In the following table, 7 crystals that contain ruthenium are compared by their density of states near the Fermi level and Fermi velocity, as calculated with WC in Quantum ESPRESSO 7.5. The geometries come from an earlier relaxation with PBEsol. Unlike the other columns, the mean atomic mass is derived from the formula rather than from the calculations.

```
crystal           mean atomic mass (u)  DOS within 0.2 eV of the Fermi level (states/eV per atom)  mean Fermi velocity (×10⁵ m/s)
HfRu (CsCl type)                 139.8                                                      0.225                             6.7
TaAlCoRu (P4mm)                   92.0                                                      0.571                             3.3
TaAlNiRu (P4mm)                   91.9                                                      0.836                             3.4
IrRu (R-3m)                      146.6                                                      0.913                             6.5
RhRu (R-3m)                      102.0                                                      1.066                             5.5
CoPtIrRu (P4mm)                  136.8                                                      1.123                             3.7
Co2NiRu (P4/mmm)                  69.4                                                      1.381                             2.7
```

There is a general tendency for the Fermi velocity to be higher when the mean atomic mass is higher. Against this tendency, the Fermi velocity of TaAlCoRu is lower than that of TaAlNiRu, 3.3 ×10⁵ m/s as opposed to 3.4 ×10⁵ m/s, even though TaAlCoRu has the higher mean atomic mass of the two (92.0 u as opposed to 91.9 u). At 6.7 ×10⁵ m/s, HfRu has the highest Fermi velocity in the table, and Co2NiRu, at 2.7 ×10⁵ m/s, has the lowest. A mean Fermi velocity of 3.2 ×10⁵ m/s is found for the 3 crystals that contain cobalt, against 5.5 ×10⁵ m/s for all others in the table. Whether every one of these crystals can actually be made is not settled by such calculations. Some are known only on paper.